The table below gives density and mean nearest-neighbour distance for 11 crystals of space group Pmmm. All values were obtained from PBEsol calculations carried out in GPAW 26.7.0.

| crystal | density (g/cm³) | mean nearest-neighbour distance (Å) |
|---|---|---|
| WMoB8 | 7.2 | 1.865 |
| Ge3SnO8 | 6.3 | 1.911 |
| Ti2TaNbB8 | 7.2 | 1.974 |
| TiNbW2O8 | 8.0 | 1.981 |
| NiS3 | 4.6 | 2.369 |
| FeCo3 | 9.0 | 2.451 |
| ZnCu3 | 8.9 | 2.535 |
| Ti2TaPtSi4 | 8.3 | 2.539 |
| MnFeCoPd | 9.7 | 2.554 |
| NiCu8Pt3 | 12.9 | 2.584 |
| Hf2SiGe | 10.7 | 2.713 |

The highest density in the table belongs to NiCu8Pt3 (12.9 g/cm³), and the lowest to NiS3 (4.6 g/cm³). In general, the density is higher where the mean nearest-neighbour distance is larger, with some exceptions. NiS3 runs against this trend. Its mean nearest-neighbour distance is larger than that of WMoB8 (2.369 Å against 1.865 Å), yet its density is lower (4.6 g/cm³ against 7.2 g/cm³).

Calculations of this kind do not show whether all of these crystals can be made, and some of them exist only on paper.